The calculations cover 10 crystals that contain lithium. They were run with LAK in VASP 6.6.1. The table collects the resulting volume per atom, formation energy and band gap.

```
crystal         structure  volume per atom (Å³)  formation energy (eV/atom)  band gap (eV)
LiTaO3                R3c                10.738                      -3.063           4.61
LiMgN        half-Heusler                10.142                      -0.758           3.32
Li2WSnO6               R3                10.538                      -2.297           3.29
SrLiZrNbO6          F-43m                13.504                      -3.180           2.98
Li2TaNbO6           Fm-3m                12.372                      -2.802           2.55
LiZnAs       half-Heusler                17.865                      -0.589           1.53
Li5TaS5              C2/m                18.611                      -1.370           1.33
Li5Mg3               Cmmm                20.225                      -0.031           0.00
Li2La2Si2Ge        Cmc2_1                21.840                      -0.653           0.00
Li8AlGa3Rh4         P-43m                13.664                      -0.491           0.00
```

Look at the band gap and the volume per atom side by side. Where the band gap is larger, the volume per atom is mostly smaller. An exception appears with Li5TaS5 and Li8AlGa3Rh4. Of the two, Li5TaS5 has the larger band gap: 1.33 eV versus 0.00 eV. Its volume per atom, however, is larger: 18.611 Å³ versus 13.664 Å³. The volume per atom is largest for Li2La2Si2Ge (21.840 Å³). It is smallest for LiMgN (10.142 Å³). Among the crystals that contain oxygen, 4 in all, the mean volume per atom is 11.788 Å³. Among the remaining ones it is 17.058 Å³.

These results do not tell us which crystals can be made. Some of the crystals exist only on paper.